**Crystals that contain iron: calculated net spin moment per atom, degree of spin polarisation near the Fermi level and density of states near the Fermi level**

In the table that follows, each of 14 crystals that contain iron is listed with its net spin moment per atom, degree of spin polarisation near the Fermi level and density of states near the Fermi level, as calculated in SIESTA with revPBE. The crystal structures used here had been relaxed beforehand with another method, PBE.

| crystal | structure | net moment per atom (μB) | degree of spin polarisation (%) | DOS within 0.2 eV of the Fermi level (states/eV per atom) |
|---|---|---|---|---|
| FeCo2NiB4 | Pm | 0.05 | 26.4 | 0.31 |
| La2TiFeO6 | P4/mmm | 0.33 | 44.9 | 0.31 |
| Ba2NbFeO6 | P4/mmm | 0.43 | 56.3 | 0.22 |
| CrFeB2 | I4_1md | 0.51 | 14.3 | 0.54 |
| Fe3CoB4 | Imm2 | 0.56 | 57.8 | 0.52 |
| FeB | Pnma | 0.62 | 61.6 | 0.80 |
| ZnCdFeNi | Pmm2 | 0.76 | 49.5 | 0.61 |
| FeNi9 | P-6m2 | 0.87 | 80.3 | 1.71 |
| FePdPt | P3m1 | 1.24 | 54.3 | 0.76 |
| FeCo9 | P-6m2 | 1.70 | 65.7 | 0.91 |
| MnFe2 | Cmmm | 1.77 | 52.5 | 1.07 |
| Fe3Co2Ni | P4/mmm | 2.12 | 71.2 | 1.01 |
| FeCo | Cmme | 2.18 | 68.1 | 0.98 |
| Fe4Pt | I4/mmm | 2.28 | 68.1 | 0.85 |

The degree of spin polarisation near the Fermi level ranges from 14.3 % for CrFeB2 up to 80.3 % for FeNi9. Broadly speaking, the crystals with a larger net spin moment per atom are also those with a higher degree of spin polarisation near the Fermi level, though the link is a tendency rather than a rule. MnFe2 and FeB go against this tendency. MnFe2 has the larger net spin moment per atom (1.77 μB against 0.62 μB), yet its degree of spin polarisation near the Fermi level is lower: 52.5 % against 61.6 %. We find another departure from the pattern in ZnCdFeNi and Ba2NbFeO6. With 0.76 μB, the net spin moment per atom of ZnCdFeNi is larger than the 0.43 μB of Ba2NbFeO6, and yet the degree of spin polarisation near the Fermi level of ZnCdFeNi, 49.5 %, is lower than that of Ba2NbFeO6, 56.3 %. Among the crystals, 4 contain boron. Their mean degree of spin polarisation near the Fermi level is 40.0 %, against 61.1 % for the others. We should add that calculations like these do not establish that all of the crystals can be made. Some of them exist only on paper.